### Fermi velocity, density of states near the Fermi level and volume per atom: crystals that contain ruthenium

Below are 6 crystals that contain ruthenium, each with its Fermi velocity, density of states near the Fermi level and volume per atom as calculated with PBE+D3(BJ) in the unnamed plane-wave code.

```
crystal	structure	mean Fermi velocity (×10⁵ m/s)	DOS within 0.2 eV of the Fermi level (states/eV per atom)	volume per atom (Å³)
PdRu3	Cu3Au type	5.11	1.2	13.7
AgRu3	Cu3Au type	3.58	1.4	14.3
RhRu3	Cu3Au type	6.20	1.0	13.5
IrRu3	Cu3Au type	6.61	0.9	13.6
RuSe2	CdI2 type	2.91	1.2	18.8
NbRu3	Cu3Au type	4.95	1.1	14.4
```

The volume per atom ranges from 13.5 Å³ for RhRu3 up to 18.8 Å³ for RuSe2. Crystals with a higher Fermi velocity mostly have a smaller volume per atom. RhRu3 and IrRu3 are one counterexample. The Fermi velocity of IrRu3 (6.61 ×10⁵ m/s) is higher than that of RhRu3 (6.20 ×10⁵ m/s), but the volume per atom of IrRu3 (13.6 Å³) is larger than that of RhRu3 (13.5 Å³).